Calculated density, density of states near the Fermi level and volume per atom across crystals of space group Cmmm

For 9 crystals of space group Cmmm, the table gives the density, density of states near the Fermi level and volume per atom that SIESTA yields at the vdW-DF-cx level. Unlike the other columns, the mean atomic mass depends only on the formula.

```
crystal,mean atomic mass (u),density (g/cm³),DOS within 0.2 eV of the Fermi level (states/eV per atom),volume per atom (Å³)
Al3Au5,133.22,13.44,0.23,16.5
S,32.06,3.15,0.45,16.9
TiNbSi2,49.24,5.39,0.51,15.2
HfTiSi2,70.63,7.35,0.50,16.0
TiVSi2,38.74,4.72,0.64,13.6
NbV,71.92,7.71,1.55,15.5
Al3Rh5,74.44,9.06,0.65,13.6
GaInO2,54.14,4.97,0.11,18.1
TiTaSi2,71.25,7.80,0.53,15.2
```

The density of states near the Fermi level ranges from 0.11 states/eV per atom for GaInO2 to 1.55 states/eV per atom for NbV. A higher density of states near the Fermi level tends to go with a smaller volume per atom in this set. An exception is NbV, whose density of states near the Fermi level of 1.55 states/eV per atom is higher than that of TiVSi2 (0.64 states/eV per atom), while its volume per atom, 15.5 Å³, is larger than that of TiVSi2, 13.6 Å³. In TiVSi2 0.64 states/eV per atom, TiNbSi2 0.51 states/eV per atom, TiTaSi2 0.53 states/eV per atom, the density of states near the Fermi level changes direction along the group.